## Calculated formation energy and band gap of crystals that contain sulfur

This report covers 6 crystals that contain sulfur. For each of them I calculated the formation energy and band gap with r2SCAN+D3(BJ) in VASP 6.6.1, and the table gives the values.

```
crystal,structure,formation energy (eV/atom),band gap (eV)
Ti5TeSe8S,P3m1,-1.2849,0.000
TiWSeS3,P3m1,-1.0965,0.000
Nb4TeSe4S3,P3m1,-1.0120,0.000
Ga5InS6,Cm,-0.8004,1.920
W2Se3S,Pmm2,-0.7010,1.009
WS3,P4/ncc,-0.4568,1.077
```

I see a general tendency for a larger band gap to go with a higher formation energy. I note an exception in Ga5InS6 compared with W2Se3S: its band gap is larger (1.920 eV versus 1.009 eV), while its formation energy is lower (-0.8004 eV/atom versus -0.7010 eV/atom).